## Calculated energy above the bulk, minimum direct gap, electron affinity and ionisation energy of sheets that contain oxygen

The following table gives energy above the bulk, minimum direct gap, electron affinity and ionisation energy for 7 sheets that contain oxygen. The values were obtained from optB88-vdW calculations performed with CP2K 2026.2.

<table>
<tr><th>crystal</th><th>form</th><th>energy above the bulk (J/m²)</th><th>minimum direct gap (eV)</th><th>electron affinity (eV)</th><th>ionisation energy (eV)</th></tr>
<tr><td>Nb2O5</td><td>single layer</td><td>0.641</td><td>2.75</td><td>6.897</td><td>9.622</td></tr>
<tr><td>LiH2NO3</td><td>2 layers</td><td>0.719</td><td>2.63</td><td>3.322</td><td>5.908</td></tr>
<tr><td>MoO3</td><td>single layer</td><td>0.475</td><td>2.58</td><td>7.044</td><td>8.742</td></tr>
<tr><td>WMoBr4O4</td><td>single layer</td><td>0.166</td><td>0.82</td><td>6.213</td><td>6.929</td></tr>
<tr><td>Bi4BrCl3O4</td><td>single layer</td><td>0.462</td><td>2.56</td><td>5.369</td><td>7.912</td></tr>
<tr><td>CdH2O2</td><td>3 layers</td><td>0.618</td><td>1.95</td><td>2.662</td><td>4.544</td></tr>
<tr><td>Ti2CO2</td><td>single layer</td><td>0.539</td><td>1.15</td><td>5.978</td><td>7.125</td></tr>
</table>

In terms of minimum direct gap, Nb2O5 (2.75 eV) and WMoBr4O4 (0.82 eV) mark the two ends of the range. Crystals with a higher energy above the bulk tend to have a larger minimum direct gap as well. The tendency does not hold for CdH2O2 compared with MoO3. Although the energy above the bulk of CdH2O2 is higher, 0.618 J/m² as opposed to 0.475 J/m², its minimum direct gap of 1.95 eV is smaller than the 2.58 eV of MoO3.